# Table of minimum direct gaps for crystals of space group Pmn2_1

We calculate the minimum direct gaps of 7 crystals of space group Pmn2_1 with HSE06@PBE, using GPAW, and collect the results in the table below. The structures come from an earlier relaxation with r2SCAN+D3(BJ), not with the method used here. The mean atomic mass is not a result of the calculations. It follows directly from the formula.

| crystal | minimum direct gap (eV) | mean atomic mass (u) |
|---|---|---|
| SnO | 2.7 | 67.35 |
| CdSe4S | 1.3 | 76.73 |
| W2SeS3 | 1.9 | 90.47 |
| Bi2IClO2 | 2.9 | 102.05 |
| Bi2S2ICl | 2.8 | 107.40 |
| BiSbS2I2 | 2.4 | 108.11 |
| Bi2Se2ICl | 2.4 | 123.04 |

Knowing the minimum direct gap of a crystal here tells you little about its mean atomic mass. Split the table into the 3 crystals that contain selenium and the rest. The mean minimum direct gap is 1.9 eV in the first group and 2.7 eV in the second.